**Calculated density and band gap for crystals that contain potassium**

This section reports calculated density and band gap for 14 crystals that contain potassium. All values come from revPBE calculations carried out in SIESTA.

| crystal | structure | density (g/cm³) | band gap (eV) |
|---|---|---|---|
| KInTeS | Pmm2 | 3.322 | 0.0 |
| KNbO3 | R3m | 4.328 | 2.5 |
| K3Sb | P6_3/mmc | 2.165 | 0.5 |
| K2TaNbO6 | P4/mmm | 5.604 | 1.7 |
| CsKF2 | R-3m | 3.531 | 5.8 |
| KLaTe2 | R-3m | 4.372 | 1.7 |
| KNaTaNbO6 | Pmmm | 5.503 | 1.7 |
| KLaHf2O6 | Amm2 | 7.245 | 3.4 |
| KBiS2 | R-3m | 4.451 | 1.4 |
| K3P | P6_3/mmc | 1.634 | 0.3 |
| K4ZnP2 | R-3m | 1.893 | 1.1 |
| KNbO3 | cubic perovskite | 4.487 | 1.4 |
| K4HgAs2 | R-3m | 3.056 | 0.9 |
| KLiTa2O6 | R3 | 6.418 | 2.7 |

On balance, a higher density goes with a larger band gap in this set. An exception is K2TaNbO6 compared with CsKF2: although the density of K2TaNbO6 is higher (5.604 g/cm³ against 3.531 g/cm³), its band gap is smaller (1.7 eV against 5.8 eV).

It is usual for revPBE to overestimate volumes slightly, so the densities given here are likely to be a little low.